### Results for films with (010) faces that contain oxygen: minimum direct gap and ionisation energy

We start with 11 films with (010) faces that contain oxygen. Their minimum direct gap and ionisation energy were calculated with PBEsol in SIESTA 5.4.2, and the table shows the results. Keep in mind that a different method, PBE, was used to relax the crystal structures before these calculations were done.

| crystal | crystal structure | film | minimum direct gap (eV) | ionisation energy (eV) |
|---|---|---|---|---|
| In2O3(010) | Pbcn | 5.6 Å | 0.55 | 6.19 |
| GeSnO4(010) | P2_1/c | 9.4 Å | 1.27 | 7.84 |
| Ta2O5(010) | Pmmn | 19.7 Å | 1.80 | 5.51 |
| Ba2LaNbO6(010) | C2/m | 9.2 Å | 2.28 | 4.77 |
| TiO2(010) | Pbca | 9.3 Å | 2.59 | 7.73 |
| TaNbO5(010) | Cm | 7.7 Å | 2.70 | 6.32 |
| SiGeO4(010) | P2_1/c | 4.4 Å | 3.00 | 8.61 |
| Li2ZrO3(010) | C2/c | 9.1 Å | 3.08 | 5.42 |
| Sc2TiSiO7(010) | Cm | 8.8 Å | 3.80 | 6.27 |
| ZrHfO4(010) | Pc | 10.6 Å | 3.87 | 6.96 |
| YTaO4(010) | C2/c | 5.5 Å | 3.98 | 6.95 |

In this table the ionisation energy and the minimum direct gap show no clear relation to each other. A similar ionisation energy does not guarantee a similar minimum direct gap. In2O3(010) has 6.19 eV and Sc2TiSiO7(010) has 6.27 eV, yet their minimum direct gap values are 0.55 eV and 3.80 eV.